# Distance to the site's neighbours, maximum gap near the Fermi level and change in volume per atom in point defects in crystals that contain oxygen

Below are 11 point defects in crystals that contain oxygen. For each, the distance to the site's neighbours, maximum gap near the Fermi level and change in volume per atom are given. The values come from B3LYP calculations in the unnamed plane-wave code.

```json
[
  {"crystal": "In2Ge2O7", "crystal structure": "Fd-3m", "defect": "Si-doped, cell of 44 atoms", "mean distance to neighbours (Å)": 1.8071, "max. gap near the Fermi level (eV)": 3.1, "change in volume (%)": -1.201},
  {"crystal": "GaInO3", "crystal structure": "P6_3/mmc", "defect": "25% Al", "mean distance to neighbours (Å)": 1.9029, "max. gap near the Fermi level (eV)": 3.4, "change in volume (%)": -1.496},
  {"crystal": "SnO2", "crystal structure": "Pa-3", "defect": "Mn-doped, cell of 48 atoms", "mean distance to neighbours (Å)": 1.9665, "max. gap near the Fermi level (eV)": 2.8, "change in volume (%)": -1.476},
  {"crystal": "TiO2", "crystal structure": "Pnma", "defect": "W-doped, cell of 24 atoms", "mean distance to neighbours (Å)": 2.0159, "max. gap near the Fermi level (eV)": 2.7, "change in volume (%)": 1.722},
  {"crystal": "Sr2GeO4", "crystal structure": "Ama2", "defect": "Y-doped, cell of 28 atoms", "mean distance to neighbours (Å)": 2.2290, "max. gap near the Fermi level (eV)": 2.5, "change in volume (%)": 2.010},
  {"crystal": "SrSc2O4", "crystal structure": "Cmcm", "defect": "Lu-doped, cell of 42 atoms", "mean distance to neighbours (Å)": 2.2408, "max. gap near the Fermi level (eV)": 4.8, "change in volume (%)": 1.136},
  {"crystal": "MgGeO3", "crystal structure": "R-3", "defect": "Na-doped, cell of 40 atoms", "mean distance to neighbours (Å)": 2.2487, "max. gap near the Fermi level (eV)": 5.0, "change in volume (%)": 1.738},
  {"crystal": "Al4Bi2O9", "crystal structure": "Pbam", "defect": "S-doped, cell of 30 atoms", "mean distance to neighbours (Å)": 2.3160, "max. gap near the Fermi level (eV)": 4.0, "change in volume (%)": 4.500},
  {"crystal": "SrTiO3", "crystal structure": "I4/mcm", "defect": "Se-doped, cell of 40 atoms", "mean distance to neighbours (Å)": 2.3690, "max. gap near the Fermi level (eV)": 3.2, "change in volume (%)": 7.779},
  {"crystal": "Ca3SiO", "crystal structure": "Imma", "defect": "12.5% S", "mean distance to neighbours (Å)": 2.6219, "max. gap near the Fermi level (eV)": 1.3, "change in volume (%)": 4.543},
  {"crystal": "Ca3SnO", "crystal structure": "Pm-3m", "defect": "Ge-doped, cell of 40 atoms", "mean distance to neighbours (Å)": 3.3946, "max. gap near the Fermi level (eV)": 0.9, "change in volume (%)": -0.824}
]
```

As a rule, the change in volume per atom is larger where the distance to the site's neighbours is larger. The rule is not strict. Compare Ge-doped Ca3SnO and Y-doped Sr2GeO4. The distance to the site's neighbours of Ge-doped Ca3SnO is larger: 3.3946 Å against 2.2290 Å. But its change in volume per atom is smaller: −0.824 % against 2.010 %.